# Debye temperature and elastic constant C11 for a set of crystals that contain phosphorus

The Debye temperature and elastic constant C11 were calculated for 11 crystals that contain phosphorus. The method is PBEsol. The program is VASP. Not every crystal in this list may be possible to make. The calculations do not decide this. Some exist only on paper.

```
crystal	structure	elastic Debye temperature (K)	C11 (GPa)
Cs4HgP2	R-3m	115.2	24.2
GaSbP6	R3m	338.1	134.6
Al6Sb3As2P	P3m1	332.1	113.3
Ta4NbP5	P-6m2	467.6	301.6
Ga5InP6	P3m1	399.2	148.7
NbRuP	half-Heusler	410.0	290.6
AlPSe4	I-4	207.2	38.5
Zn2AlPN4	I-4	718.4	292.0
MgZnPI	P3m1	192.4	65.8
GaIn5SbP5	P3m1	276.1	103.8
ZnCuP	half-Heusler	336.8	142.8
```

The Debye temperature and the elastic constant C11 tend to rise together. A higher Debye temperature mostly goes with a higher elastic constant C11. Compare GaSbP6 and ZnCuP. GaSbP6 has a higher Debye temperature, 338.1 K against 336.8 K. Yet its elastic constant C11 is lower, 134.6 GPa against 142.8 GPa. The elastic constant C11 ranges from 24.2 GPa for Cs4HgP2 to 301.6 GPa for Ta4NbP5.